# Results for crystals that contain selenium, quasiparticle mass enhancement and maximum instantaneous d-shell moment

Calculated here with PBEsol+DMFT in w2dynamics: quasiparticle mass enhancement and maximum instantaneous d-shell moment of 15 crystals that contain selenium, one row per crystal. Relaxation of the structures was done separately, with PBEsol, ahead of these runs. DMFT describes the paramagnet at 600 K. Mean atomic mass comes from the chemical formula, not from the calculations.

| crystal | structure | mass enhancement | max. instantaneous moment of a d shell (μB) | mean atomic mass (u) |
|---|---|---|---|---|
| PdPt3Se8 | R-3 | 1.01 | 0.9 | 110.29 |
| PdPtSe4 | P2_1/c | 1.03 | 0.9 | 102.90 |
| TaVSe5 | P-1 | 1.64 | 2.0 | 89.54 |
| PdSe2 | Pa-3 | 1.09 | 0.9 | 88.12 |
| BaNiSe3 | P6_3/mmc | 1.14 | 1.0 | 86.59 |
| BaTiSe3 | P4mm | 1.05 | 1.5 | 84.42 |
| NiAg2GeSe4 | Pmn2_1 | 1.60 | 1.0 | 82.87 |
| FeRh2Se4 | P-1 | 2.60 | 2.0 | 82.51 |
| NiSe2 | Pa-3 | 1.32 | 1.1 | 72.21 |
| VSe2 | rutile | 1.55 | 1.9 | 69.63 |
| NiSe | NiAs type | 1.47 | 1.0 | 68.83 |
| TiSe | NiAs type | 1.29 | 1.7 | 63.42 |
| Fe2Se2S | C2 | 1.43 | 1.7 | 60.34 |
| Fe4Se3S3 | R32 | 1.48 | 1.7 | 55.65 |
| Fe4SeS5 | C2 | 1.36 | 1.6 | 46.27 |

Set side by side, quasiparticle mass enhancement and maximum instantaneous d-shell moment mostly move in the same direction, a larger quasiparticle mass enhancement going with a larger maximum instantaneous d-shell moment. Compared with TiSe, NiAg2GeSe4 has a larger quasiparticle mass enhancement, 1.60 against 1.29, and nevertheless a smaller maximum instantaneous d-shell moment, 1.0 μB against 1.7 μB.